**Computed gap between filled and empty levels and maximum atomic spin moment for point defects in crystals that contain sulfur**

For 16 point defects in crystals that contain sulfur, the gap between filled and empty levels and maximum atomic spin moment were obtained from PBEsol calculations in GPAW and are collected in the following table. The atomic positions and cell parameters had been optimized with PBE before these calculations were performed.

```json
[
  {"crystal": "MnZnS2", "crystal structure": "P3m1", "defect": "25% Cu", "gap between filled and empty levels (eV)": 0.00, "max. spin moment of an atom (μB)": 4.188},
  {"crystal": "MnPS3", "crystal structure": "–", "defect": "P-on-Mn antisite, sheet, cell of 30 atoms", "gap between filled and empty levels (eV)": 0.00, "max. spin moment of an atom (μB)": 4.148},
  {"crystal": "Zn6SeS5", "crystal structure": "P3m1", "defect": "Zn vacancy (site 4 of 6), cell of 35 atoms", "gap between filled and empty levels (eV)": 0.00, "max. spin moment of an atom (μB)": 0.000},
  {"crystal": "Cd3SeS2", "crystal structure": "P3m1", "defect": "Cd interstitial, cell of 25 atoms", "gap between filled and empty levels (eV)": 0.00, "max. spin moment of an atom (μB)": 0.001},
  {"crystal": "Li8S3O", "crystal structure": "Pm-3m", "defect": "As-doped, cell of 48 atoms", "gap between filled and empty levels (eV)": 0.00, "max. spin moment of an atom (μB)": 0.238},
  {"crystal": "Al2CS", "crystal structure": "R3m", "defect": "Al vacancy (3-fold site), −2% biaxial strain in the (0001) plane, cell of 27 atoms", "gap between filled and empty levels (eV)": 0.00, "max. spin moment of an atom (μB)": 0.096},
  {"crystal": "HfS2", "crystal structure": "–", "defect": "S vacancy, sheet, cell of 35 atoms", "gap between filled and empty levels (eV)": 0.00, "max. spin moment of an atom (μB)": 0.001},
  {"crystal": "LiYS2", "crystal structure": "R-3m", "defect": "25% Ti", "gap between filled and empty levels (eV)": 0.00, "max. spin moment of an atom (μB)": 0.659},
  {"crystal": "MnSO4", "crystal structure": "Cmcm", "defect": "Mn vacancy, cell of 35 atoms", "gap between filled and empty levels (eV)": 0.00, "max. spin moment of an atom (μB)": 4.334},
  {"crystal": "CsGaS2", "crystal structure": "C2/c", "defect": "Ga vacancy, cell of 31 atoms", "gap between filled and empty levels (eV)": 0.05, "max. spin moment of an atom (μB)": 0.186},
  {"crystal": "Pt4Se7S", "crystal structure": "–", "defect": "Fe-doped, sheet, cell of 24 atoms", "gap between filled and empty levels (eV)": 0.06, "max. spin moment of an atom (μB)": 1.829},
  {"crystal": "ZnGa2S4", "crystal structure": "I-4", "defect": "Pb-doped, cell of 35 atoms", "gap between filled and empty levels (eV)": 0.17, "max. spin moment of an atom (μB)": 0.116},
  {"crystal": "BaSeS", "crystal structure": "Cc", "defect": "As-doped, cell of 24 atoms", "gap between filled and empty levels (eV)": 0.23, "max. spin moment of an atom (μB)": 0.196},
  {"crystal": "InTlP2S7", "crystal structure": "C2", "defect": "25% Ge", "gap between filled and empty levels (eV)": 0.44, "max. spin moment of an atom (μB)": 0.249},
  {"crystal": "KFeS2", "crystal structure": "C2/c", "defect": "Se-doped, cell of 32 atoms", "gap between filled and empty levels (eV)": 0.50, "max. spin moment of an atom (μB)": 2.689},
  {"crystal": "CsLiSO4", "crystal structure": "P6_3", "defect": "S vacancy, cell of 27 atoms", "gap between filled and empty levels (eV)": 1.72, "max. spin moment of an atom (μB)": 0.932}
]
```

When the gap between filled and empty levels is compared with the maximum atomic spin moment, no clear pattern emerges. Averaged over the 3 crystals that contain manganese, the maximum atomic spin moment is 4.223 μB. For the rest of the table, the average is 0.553 μB. Among the crystals considered, the Mn vacancy in MnSO4 has the largest maximum atomic spin moment, at 4.334 μB, while the smallest maximum atomic spin moment, 0.000 μB, is obtained for the Zn vacancy in Zn6SeS5.